We ran r2SCAN+SOC calculations in the unnamed plane-wave code for 6 crystals of space group P3m1. The table shows the resulting volume per atom, band gap and density. Mean atomic masses were not calculated. They were taken from the formulas.

| crystal | volume per atom (Å³) | band gap (eV) | density (g/cm³) | mean atomic mass (u) |
|---|---|---|---|---|
| GaAlP2 | 20.414 | 1.86 | 3.23 | 40 |
| TiMo3CN3 | 9.996 | 0.00 | 8.09 | 49 |
| ZrMo3CN3 | 10.642 | 0.00 | 8.45 | 54 |
| NbMo3CN3 | 10.296 | 0.00 | 8.76 | 54 |
| GaAlAs2 | 22.820 | 1.19 | 4.49 | 62 |
| GaAlSb2 | 29.144 | 0.38 | 4.85 | 85 |

A larger volume per atom mostly goes with a larger band gap here. GaAlSb2 and GaAlP2 go against this tendency. GaAlSb2 has the larger volume per atom (29.144 Å³ against 20.414 Å³), but its band gap is smaller (0.38 eV against 1.86 eV). The largest volume per atom in the table belongs to GaAlSb2, at 29.144 Å³. The smallest belongs to TiMo3CN3, at 9.996 Å³.